# Table of crystals that contain vanadium with volume per atom and density of states near the Fermi level

Here we collect volume per atom and density of states near the Fermi level of 16 crystals that contain vanadium, each value calculated with PBEsol using VASP 6.6.1.

| crystal | volume per atom (Å³) | DOS within 0.2 eV of the Fermi level (states/eV per atom) |
|---|---|---|
| TaNbVC3 (Imm2) | 10.3 | 0.44 |
| LuVGe4 (F222) | 16.6 | 0.45 |
| TiVN2 (C2/m) | 8.9 | 0.38 |
| Nb2V2WC5 (R-3m) | 10.0 | 0.51 |
| Sr2VReO6 (Fm-3m) | 11.7 | 0.41 |
| ZrTaVSi6 (P2) | 14.4 | 0.27 |
| V2O5 (I4/mmm) | 15.2 | 0.30 |
| V2SiN (P4/mmm) | 11.4 | 0.88 |
| VZn2Au (P4/mmm) | 14.4 | 0.60 |
| TaVMoC2 (R3m) | 11.3 | 0.62 |
| TaVMoP3 (P3m1) | 14.2 | 0.41 |
| VFeB (P-62m) | 9.2 | 0.82 |
| VZn6Mo (P4/mmm) | 13.6 | 0.31 |
| Ti4VN5 (R-3m) | 9.1 | 0.45 |
| Na2HfVO4 (P4/mmm) | 10.2 | 0.30 |
| TiTaVGe3 (Imm2) | 16.5 | 0.79 |

For the density of states near the Fermi level, V2SiN leads the table with 0.88 states/eV per atom, and ZrTaVSi6 comes last with 0.27 states/eV per atom. The density of states near the Fermi level does not follow the volume per atom in any clear way here.